Survey of point defects in crystals that contain molybdenum with respect to maximum shift of a host atom, defect formation energy and outward shift of the neighbours

Calculations with rev-vdW-DF2 in VASP 6.6.1 were carried out for 17 point defects in crystals that contain molybdenum. The table gives the resulting maximum shift of a host atom, defect formation energy and outward shift of the neighbours.

| crystal | crystal structure | defect | max. shift of a host atom (Å) | defect formation energy (eV) | mean outward shift of neighbours (Å) |
|---|---|---|---|---|---|
| NbMo3Se4S4 | Pm | Nb-on-Mo antisite (next to 3 S and 3 Se), cell of 24 atoms | 0.063 | −0.46 | 0.03 |
| CrMoSe2S2 | P3m1 | Se-on-S antisite (next to 3 Cr), cell of 24 atoms | 0.043 | 0.40 | 0.04 |
| W2Mo2Te5Se3 | P3m1 | W-on-Mo antisite (site 1 of 2), cell of 36 atoms | 0.005 | 0.50 | 0.00 |
| W2Mo2Te5S3 | Pm | Te-on-S antisite (site 2 of 3), cell of 24 atoms | 0.068 | 1.18 | 0.07 |
| WMoTe3S | P3m1 | Te vacancy (site 2 of 3), cell of 23 atoms | 0.120 | 2.45 | −0.09 |
| WMoTe3Se | P3m1 | Te vacancy (site 3 of 3), cell of 23 atoms | 0.251 | 2.48 | −0.20 |
| WMoTe4 | P-6m2 | Mo vacancy, −1.5% biaxial strain in the (0001) plane, cell of 23 atoms | 0.092 | 2.99 | −0.08 |
| WMoSe4 | P-6m2 | Se vacancy (next to 3 W), cell of 23 atoms | 0.100 | 3.09 | −0.08 |
| W3MoSe8 | Pmm2 | Se vacancy (site 2 of 4), cell of 23 atoms | 0.100 | 3.09 | −0.08 |
| Mo4SeS7 | P3m1 | S vacancy (site 5 of 7), cell of 35 atoms | 0.074 | 3.22 | −0.01 |
| Mo2Se3S | P3m1 | S vacancy, cell of 23 atoms | 0.045 | 3.52 | −0.02 |
| Mo4Te3Se2S3 | Cm | Mo vacancy (next to 1 S, 2 Se and 3 Te), cell of 23 atoms | 0.551 | 3.54 | −0.03 |
| Mo4Te7Se | P3m1 | Mo-on-Te antisite (site 5 of 7), cell of 36 atoms | 0.183 | 3.94 | −0.18 |
| W3MoTe4Se4 | P3m1 | W-on-Te antisite (site 1 of 4), cell of 36 atoms | 0.191 | 4.15 | −0.19 |
| WMoTeSe3 | P3m1 | W-on-Te antisite (next to 3 Mo), cell of 36 atoms | 0.142 | 4.46 | −0.14 |
| MoTe2 | P6_3/mmc | Mo-on-Te antisite, +2% biaxial strain in the (0001) plane, cell of 24 atoms | 0.143 | 4.96 | −0.14 |
| MoSe2 | P6_3/mmc | Mo vacancy, +3.6% biaxial strain in the (0001) plane, cell of 23 atoms | 0.028 | 4.97 | 0.00 |

The largest maximum shift of a host atom in the table belongs to the Mo vacancy in Mo4Te3Se2S3 (0.551 Å), the smallest to the W-on-Mo antisite in W2Mo2Te5Se3 (0.005 Å). Across the table, the maximum shift of a host atom tends to decrease as the outward shift of the neighbours increases, though not in every case. One departure from the trend concerns the Mo vacancy in Mo4Te3Se2S3 and the W-on-Te antisite in WMoTeSe3. With an outward shift of the neighbours of −0.03 Å, the Mo vacancy in Mo4Te3Se2S3 lies above the W-on-Te antisite in WMoTeSe3 at −0.14 Å, but its maximum shift of a host atom, 0.551 Å, is larger than that of the W-on-Te antisite in WMoTeSe3, 0.142 Å. Only neutral defects are considered, and the energies refer to exchange of atoms with the pure elements.